For 11 crystals that contain vanadium, the table reports the formation energy and mean nearest-neighbour distance as calculated with MS2 in GPAW 26.7.0.

<table>
<tr><th>crystal</th><th>formation energy (eV/atom)</th><th>mean nearest-neighbour distance (Å)</th></tr>
<tr><td>VN (rock salt)</td><td>−0.99</td><td>2.056</td></tr>
<tr><td>VS (WC type)</td><td>−0.88</td><td>2.384</td></tr>
<tr><td>VCu3S4 (P-43m)</td><td>−0.56</td><td>2.248</td></tr>
<tr><td>VCu3Se4 (P-43m)</td><td>−0.44</td><td>2.366</td></tr>
<tr><td>TaVC2 (P-6m2)</td><td>−0.34</td><td>2.131</td></tr>
<tr><td>VFeSb (half-Heusler)</td><td>−0.23</td><td>2.482</td></tr>
<tr><td>VCu3Te4 (P-43m)</td><td>−0.23</td><td>2.532</td></tr>
<tr><td>V2AlRe (Heusler)</td><td>−0.19</td><td>2.615</td></tr>
<tr><td>V3Al (Fm-3m)</td><td>−0.13</td><td>2.612</td></tr>
<tr><td>VAlRe2 (F-43m)</td><td>−0.11</td><td>2.631</td></tr>
<tr><td>TiV (WC type)</td><td>0.22</td><td>2.768</td></tr>
</table>

The mean nearest-neighbour distance and the formation energy mostly rise together: a larger mean nearest-neighbour distance usually comes with a higher formation energy. VS runs against this trend. Its mean nearest-neighbour distance is larger than that of TaVC2 (2.384 Å against 2.131 Å), yet its formation energy is lower (−0.88 eV/atom against −0.34 eV/atom). The formation energy climbs steadily along VCu3S4 −0.56 eV/atom, VCu3Se4 −0.44 eV/atom, VCu3Te4 −0.23 eV/atom, where a single element descends its group. No crystal here exceeds TiV in formation energy (0.22 eV/atom), and none falls below VN (−0.99 eV/atom).